Listed in the table are the density of states near the Fermi level and Fermi velocity of 7 crystals that contain molybdenum, computed with WC using the Quantum ESPRESSO 7.5 code. The structures themselves come from an earlier relaxation with PBEsol, not from the method used for the properties. The mean atomic mass in the table is not a calculated result. It follows directly from the chemical formula.

```json
[
  {"crystal": "W3Mo", "structure": "P2/m", "DOS within 0.2 eV of the Fermi level (states/eV per atom)": 0.474, "mean Fermi velocity (×10⁵ m/s)": 7.6, "mean atomic mass (u)": 161.87},
  {"crystal": "TaMo", "structure": "P4/nmm", "DOS within 0.2 eV of the Fermi level (states/eV per atom)": 0.598, "mean Fermi velocity (×10⁵ m/s)": 7.2, "mean atomic mass (u)": 138.45},
  {"crystal": "MoP", "structure": "WC type", "DOS within 0.2 eV of the Fermi level (states/eV per atom)": 0.384, "mean Fermi velocity (×10⁵ m/s)": 6.3, "mean atomic mass (u)": 63.46},
  {"crystal": "TaMoN2", "structure": "Imm2", "DOS within 0.2 eV of the Fermi level (states/eV per atom)": 0.341, "mean Fermi velocity (×10⁵ m/s)": 5.1, "mean atomic mass (u)": 76.23},
  {"crystal": "TiNbMo2", "structure": "Imm2", "DOS within 0.2 eV of the Fermi level (states/eV per atom)": 0.836, "mean Fermi velocity (×10⁵ m/s)": 4.4, "mean atomic mass (u)": 83.17},
  {"crystal": "ZrMoN2", "structure": "P-3m1", "DOS within 0.2 eV of the Fermi level (states/eV per atom)": 0.309, "mean Fermi velocity (×10⁵ m/s)": 3.7, "mean atomic mass (u)": 53.80},
  {"crystal": "Co2CuMo", "structure": "P4/mmm", "DOS within 0.2 eV of the Fermi level (states/eV per atom)": 1.115, "mean Fermi velocity (×10⁵ m/s)": 2.6, "mean atomic mass (u)": 69.34}
]
```

W3Mo stands out with the highest Fermi velocity in the table (7.6 ×10⁵ m/s), while the lowest Fermi velocity belongs to Co2CuMo (2.6 ×10⁵ m/s). Crystals with a higher Fermi velocity tend to have a higher mean atomic mass as well, although the trend is not strict. MoP and TiNbMo2 are an example that does not fit. Although the Fermi velocity of MoP is higher (6.3 ×10⁵ m/s, versus 4.4 ×10⁵ m/s for TiNbMo2), its mean atomic mass is lower (63.46 u, versus 83.17 u).